**Results: maximum atomic spin moment and density of states near the Fermi level of point defects in crystals that contain silver**

This section reports the maximum atomic spin moment and density of states near the Fermi level of 6 point defects in crystals that contain silver. The values were calculated with the unnamed plane-wave code, using r2SCAN. Prior to these calculations, the structures had been relaxed using PBE.

| crystal | crystal structure | defect | max. spin moment of an atom (μB) | DOS within 0.4 eV of the Fermi level (states/eV per atom) |
|---|---|---|---|---|
| Ga4FeAgSe8 | C2 | Fe interstitial, cell of 29 atoms | 3.293 | 0.08 |
| InAg3O2 | R-3m | Ni-doped, cell of 24 atoms | 0.787 | 0.18 |
| NaSc2AgTe2Se2 | P4/mmm | Ni-doped, cell of 32 atoms | 1.197 | 0.23 |
| NiAgO2 | R-3m | 14.3% Ge | 1.102 | 0.35 |
| Mg6InAg | P4/mmm | Mn-doped, cell of 32 atoms | 4.205 | 0.39 |
| Ti6AgAu | Fm-3m | Ti vacancy, cell of 31 atoms | 1.172 | 1.09 |

No clear relation between maximum atomic spin moment and density of states near the Fermi level is apparent in this table. Of the crystals listed, Mn-doped Mg6InAg has the largest maximum atomic spin moment, 4.205 μB, and Ni-doped InAg3O2 has the smallest maximum atomic spin moment, 0.787 μB.